### Calculated elastic constant C12, minimum optical phonon frequency and Grüneisen parameter of crystals of space group P-3m1 that contain platinum

The elastic constant C12, minimum optical phonon frequency and Grüneisen parameter of 7 crystals of space group P-3m1 that contain platinum are given below. These values come from calculations with PET-OMAD-S in UPET.

| crystal | C12 (GPa) | min. optical phonon at Γ (cm⁻¹) | Grüneisen parameter at 300 K |
|---|---|---|---|
| Al3Pt2 | 105 | 111.5 | 1.969 |
| Cs2PtC2 | 20 | 26.4 | 1.669 |
| Ga3Pt2 | 102 | 84.8 | 2.079 |
| Rb2PtC2 | 20 | 35.3 | 1.355 |
| AgPt | 147 | 43.0 | 2.270 |
| K2PtC2 | 19 | 50.9 | 1.371 |
| CuPtSb2 | 77 | 72.0 | 2.021 |

Next we compare the Grüneisen parameter with the elastic constant C12. Crystals with a larger Grüneisen parameter mostly have a higher elastic constant C12 as well. An exception to the trend: Ga3Pt2 has a larger Grüneisen parameter than Al3Pt2 (2.079 against 1.969), but a lower elastic constant C12 (102 GPa against 105 GPa).